We calculated the elastic constant C11, formation energy and elastic constant C44 of 10 crystals of space group Fm-3m with r2SCAN in the unnamed code. The results are collected in the table below.

| crystal | C11 (GPa) | formation energy (eV/atom) | C44 (GPa) |
|---|---|---|---|
| AcLa7 | 31.82 | 0.006 | 17.00 |
| Ca6SiSnN2 | 101.38 | -0.845 | 46.86 |
| Ca6SiBiN2 | 122.10 | -0.976 | 47.88 |
| Cs2WCl6 | 18.36 | -1.618 | 7.85 |
| TaAlPb2O6 | 296.53 | -2.431 | 118.68 |
| Ca2MgTeO6 | 274.59 | -2.457 | 88.33 |
| Ca2AlRuO6 | 346.84 | -2.560 | 106.58 |
| Sr2ZrPbO6 | 285.89 | -2.695 | 65.28 |
| Sr2HfPbO6 | 293.35 | -2.722 | 67.69 |
| Cs2NaMoF6 | 68.62 | -2.949 | 23.01 |

As a rule of thumb for this table, the higher the elastic constant C44, the higher the elastic constant C11. Not every pair of crystals follows it. The tendency does not hold for TaAlPb2O6 and Ca2AlRuO6. For TaAlPb2O6, the elastic constant C44 is 118.68 GPa and the elastic constant C11 is 296.53 GPa. For Ca2AlRuO6, they are 106.58 GPa and 346.84 GPa. So TaAlPb2O6 has the higher elastic constant C44 but the lower elastic constant C11.